## Calculated Fermi velocities of crystals of space group P-6m2

The following table collects Fermi velocities for 6 crystals of space group P-6m2. These are calculated values, obtained with rev-vdW-DF2 using CP2K. These calculations start from structures that had been relaxed with PBE, not with the method used for the values themselves. Unlike the other columns, the mean atomic mass does not come from the calculations but from the formula of each crystal.

| crystal | mean atomic mass (u) | mean Fermi velocity (×10⁵ m/s) |
|---|---|---|
| ZnBC | 29 | 10.8 |
| GaBC | 31 | 7.5 |
| Ru3Mo | 100 | 4.8 |
| TaNbC2 | 74 | 6.0 |
| InBC | 46 | 7.5 |
| SiBC | 17 | 12.8 |

The Fermi velocity ranges from 4.8 ×10⁵ m/s for Ru3Mo to 12.8 ×10⁵ m/s for SiBC. There is a tendency in the table for the Fermi velocity to be lower where the mean atomic mass is higher.